### Volume per atom, formation energy, bulk modulus and Young's modulus of crystals of space group Imm2 from calculation

Calculated volume per atom, formation energy, bulk modulus and Young's modulus of 11 crystals of space group Imm2 are collected in the table. All values were obtained with MACE-MPA-0+D3(BJ) in MACE.

```
crystal	volume per atom (Å³)	formation energy (eV/atom)	bulk modulus (GPa)	Young's modulus (GPa)
AlGa2N3	11.1	-0.9343	171.4	257
HfTi2SnO8	11.5	-2.9973	206.3	244
Al3PN2	12.9	-1.0933	153.7	189
MgAl2Ga2CdO8	10.6	-2.5000	172.0	181
Zn3Be2O5	9.7	-2.0203	150.6	169
Mg2ZnBe2O5	9.6	-2.5198	137.8	162
Mg2Zn3O5	12.0	-2.0749	133.7	116
Al3As2P	21.8	-0.4792	94.2	101
Al2GaAs3	22.8	-0.3900	84.3	94
Al4GaAs5	22.8	-0.4050	87.0	94
Al2InSbAs2	26.1	-0.2245	65.7	67
```

A larger volume per atom is, in most cases, accompanied by a higher formation energy. HfTi2SnO8 departs from this trend. Its volume per atom is larger than that of Zn3Be2O5 (11.5 Å³ against 9.7 Å³), yet its formation energy is lower (-2.9973 eV/atom against -2.0203 eV/atom). The largest volume per atom in the set belongs to Al2InSbAs2, at 26.1 Å³, while Mg2ZnBe2O5 has the smallest volume per atom, at 9.6 Å³. The mean volume per atom is 23.4 Å³ among the 4 crystals that contain arsenic and 11.1 Å³ among the rest.